Memo on ionisation energy and minimum direct gap of films that contain silicon

The ionisation energy and minimum direct gap of 7 films that contain silicon are tabulated below. I obtained them from calculations with PBE+D3(BJ), carried out in CP2K 2026.2. The geometries come from an earlier relaxation with PBE.

```
crystal        crystal structure    film  ionisation energy (eV)  minimum direct gap (eV)
Si3C(11-20)                 P3m1   3.4 Å                   4.738                     0.16
SiPbC2(11-20)               P3m1   6.8 Å                   4.868                     0.44
Si3N4(0001)               P6_3/m   4.4 Å                   6.038                     1.45
SnSiO4(100)                 P2_1   4.6 Å                   7.979                     2.84
MgSiN2(010)               Pna2_1  13.0 Å                   5.610                     3.24
MgSiO3(0001)                 R-3  18.3 Å                   5.299                     4.63
SiO2(010)                     Cc   4.4 Å                   8.259                     5.28
```

In general, a larger minimum direct gap goes with a higher ionisation energy in this set, with some exceptions. Not every crystal fits. Compared with Si3N4(0001), MgSiO3(0001) has a larger minimum direct gap (4.63 eV versus 1.45 eV) but a lower ionisation energy (5.299 eV versus 6.038 eV). I split the table into the 3 crystals that contain oxygen and the remainder. The mean ionisation energy is 7.179 eV in the first group and 5.314 eV in the second.